A table of maximum zone-centre phonon frequency without LO shift, Poisson's ratio, Young's modulus and density for crystals of space group Pm that contain sulfur

The following table gives calculated values for the maximum zone-centre phonon frequency without LO shift, Poisson's ratio, Young's modulus and density of 13 crystals of space group Pm that contain sulfur. The calculations were carried out in LAMMPS 22 Jul 2025 with Stillinger-Weber.

| crystal | max. phonon at Γ, no LO shift (cm⁻¹) | Poisson's ratio | Young's modulus (GPa) | density (g/cm³) |
|---|---|---|---|---|
| Zn5Hg3S8 | 459.81 | 0.352 | 77.04 | 5.66 |
| Hg4TeSe2S | 325.07 | 0.344 | 48.57 | 8.13 |
| Cd3Hg3Te4S2 | 331.71 | 0.318 | 52.43 | 6.84 |
| ZnHg3SeS3 | 414.24 | 0.335 | 67.98 | 7.13 |
| Cd4Hg4SeS7 | 371.42 | 0.287 | 80.07 | 6.37 |
| Cd6Te3Se2S | 346.70 | 0.278 | 64.02 | 5.72 |
| Cd4TeSeS2 | 355.36 | 0.257 | 78.38 | 5.41 |
| Cd3HgTe3S | 324.59 | 0.306 | 54.22 | 6.29 |
| Hg6TeSe3S2 | 333.45 | 0.344 | 50.94 | 8.09 |
| Cd6TeSe3S2 | 359.81 | 0.256 | 78.36 | 5.52 |
| Zn5HgS6 | 466.32 | 0.359 | 70.28 | 4.82 |
| Zn6Te3Se2S | 415.60 | 0.320 | 86.08 | 5.32 |
| Hg4Se3S | 331.95 | 0.339 | 53.59 | 8.13 |

For Cd3HgTe3S the Young's modulus is 54.22 GPa and for Hg4Se3S it is 53.59 GPa, almost the same value. The density, on the other hand, is 6.29 g/cm³ for Cd3HgTe3S and 8.13 g/cm³ for Hg4Se3S. There is a general tendency for the density to be lower where the Young's modulus is higher. The trend does not hold for Cd4Hg4SeS7 and Zn5HgS6. Although the Young's modulus of Cd4Hg4SeS7 is higher (80.07 GPa compared with 70.28 GPa), its density of 6.37 g/cm³ is higher than the 4.82 g/cm³ of Zn5HgS6. If we separate the 9 crystals that contain mercury from the rest, we find an average density of 6.83 g/cm³ for this group and 5.49 g/cm³ for the remaining crystals.